A table of formation energy and minimum direct gap for crystals of space group I4_1md

We calculated the formation energy and minimum direct gap of 9 crystals of space group I4_1md with r2SCAN, using GPAW. The table shows the results. The mean atomic mass was not calculated with the method above. It follows from the chemical formula.

```
crystal  mean atomic mass (u)  formation energy (eV/atom)  minimum direct gap (eV)
In2TeS2                  84.3                       -0.66                     2.03
BaPdTe                  123.8                       -1.34                     0.53
ScTaO4                   48.3                       -3.45                     4.01
SnSiO4                   35.1                       -2.21                     3.32
Ba2S3                    74.2                       -1.93                     1.89
Al2TeS2                  49.1                       -1.05                     3.28
SrPdTe                  107.2                       -1.27                     0.58
Ga2TeS2                  66.2                       -0.72                     2.60
HfSiO4                   45.1                       -3.10                     3.98
```

The minimum direct gap and the mean atomic mass tend to move in opposite directions: a larger minimum direct gap usually goes with a lower mean atomic mass. The tendency does not hold for ScTaO4 and SnSiO4. Although the minimum direct gap of ScTaO4 is larger (4.01 eV against 3.32 eV), its mean atomic mass is higher (48.3 u against 35.1 u). Among these crystals, the minimum direct gap is largest for ScTaO4 (4.01 eV) and smallest for BaPdTe (0.53 eV).